**Computed entropy at 298 K and elastic constant C44 for crystals that contain boron**

For 18 crystals that contain boron, the entropy at 298 K and elastic constant C44 given below were calculated at the PBEsol level using VASP.

| crystal | structure | entropy at 298 K (J/(K·mol of atoms)) | C44 (GPa) |
|---|---|---|---|
| Ga2BSb3 | P3m1 | 33 | 34.3 |
| InBSb2 | P-4m2 | 35 | 35.9 |
| BAsO4 | I-4 | 14 | 48.1 |
| HfNb3B8 | P6/mmm | 13 | 249.3 |
| CuBO2 | I-42d | 16 | 74.1 |
| AlBSbN | R3m | 18 | 35.6 |
| Hf3AlB8 | P6/mmm | 14 | 211.4 |
| Hf3TaB8 | P6/mmm | 14 | 271.4 |
| InBP2 | P3m1 | 24 | 40.3 |
| AlB2SbP2 | P3m1 | 18 | 63.5 |
| AlBO3 | R-3c | 9 | 113.6 |
| YSc3B8 | P6/mmm | 12 | 181.6 |
| YRu3B2 | P6/mmm | 26 | 127.5 |
| AlBN2 | P-4m2 | 7 | 212.9 |
| Y3ScB8 | P6/mmm | 14 | 171.8 |
| AlBAsN | R3m | 14 | 70.6 |
| VB2 | P6/mmm | 10 | 243.1 |
| ScHf3B8 | P6/mmm | 13 | 266.4 |

As a rule, though not without exception, the crystals with a higher elastic constant C44 show a lower entropy at 298 K. The tendency does not hold for Hf3TaB8 and AlBO3. Although Hf3TaB8 has a higher elastic constant C44 (271.4 GPa, against 113.6 GPa for AlBO3), its entropy at 298 K of 14 J/(K·mol of atoms) is higher than the 9 J/(K·mol of atoms) of AlBO3. Separating the table into the 4 crystals that contain antimony and the rest gives mean values of entropy at 298 K of 26 J/(K·mol of atoms) and 14 J/(K·mol of atoms), respectively.